Calculated density of states near the Fermi level, mean nearest-neighbour distance and formation energy of crystals that contain tungsten

Calculations with rVV10, run in Quantum ESPRESSO 7.5, supplied the density of states near the Fermi level, mean nearest-neighbour distance and formation energy of the 9 crystals that contain tungsten collected in the table below.

| crystal | structure | DOS within 0.2 eV of the Fermi level (states/eV per atom) | mean nearest-neighbour distance (Å) | formation energy (eV/atom) |
|---|---|---|---|---|
| WMoN2 | P3m1 | 0.706 | 2.0051 | -0.17 |
| VWN2 | P-6m2 | 0.527 | 2.1439 | -0.74 |
| W7Mo | Im-3m | 0.471 | 2.7674 | -0.01 |
| TiWN | P3m1 | 0.461 | 2.1117 | -0.76 |
| NbW7 | Im-3m | 0.440 | 2.7810 | -0.04 |
| AlW3 | Pm-3n | 0.424 | 2.5847 | -0.05 |
| TaW7 | Im-3m | 0.420 | 2.7812 | -0.05 |
| Ta2WN3 | P-6 | 0.406 | 2.0921 | -0.77 |
| TiWC | P3m1 | 0.313 | 2.1334 | -0.44 |

In most cases, the crystals with the higher formation energy are also the ones with the larger mean nearest-neighbour distance. The trend does not always hold. WMoN2 has a higher formation energy than VWN2 (-0.17 eV/atom against -0.74 eV/atom), yet its mean nearest-neighbour distance is smaller: 2.0051 Å compared with 2.1439 Å. A second exception involves W7Mo and TaW7: W7Mo has the higher formation energy, -0.01 eV/atom against -0.05 eV/atom, yet its mean nearest-neighbour distance is smaller, at 2.7674 Å compared with 2.7812 Å for TaW7. Of all the crystals listed, TaW7 has the largest mean nearest-neighbour distance, namely 2.7812 Å, and WMoN2 the smallest, namely 2.0051 Å.